This section collects maximum atomic spin moment and maximum gap near the Fermi level for 13 point defects in crystals that contain titanium. All values are my own PBEsol results from VASP.

```
crystal	crystal structure	defect	max. spin moment of an atom (μB)	max. gap near the Fermi level (eV)
TiMnO3	R3c	Ni-doped, cell of 40 atoms	4.14	0.39
Hf2TiVO8	Pm	F-doped, cell of 24 atoms	1.49	2.61
TiO2	I4_1/amd	10% V, +0.75% biaxial strain in the (001) plane	0.76	1.61
TiInF4	P-43m	Hg-doped, cell of 24 atoms	0.66	2.85
Mg4TiSiO8	P3m1	4.17% F	0.59	4.39
BaTiO3	R3m	Rh-doped, cell of 35 atoms	0.52	1.56
ZrHf2TiO8	C222	N-doped, cell of 48 atoms	0.49	1.65
BaTi2PbO6	Pmm2	8.33% N	0.48	0.95
SrTiO3	cubic perovskite	8.33% N	0.38	1.28
HfTiO4	P2/c	16.7% Bi	0.19	1.31
Li2TiSiO5	P4/nmm	Bi-doped, cell of 36 atoms	0.19	1.45
TiP2O7	Pa-3	Si-doped, cell of 40 atoms	0.15	2.88
Na2Ti3Cl8	R3m	Na vacancy (site 1 of 2), cell of 25 atoms	0.14	0.30
```

I find the largest value of maximum atomic spin moment for Ni-doped TiMnO3, 4.14 μB, and the smallest for the Na vacancy in Na2Ti3Cl8, 0.14 μB. The maximum atomic spin moment and the maximum gap near the Fermi level do not follow each other in any clear way here.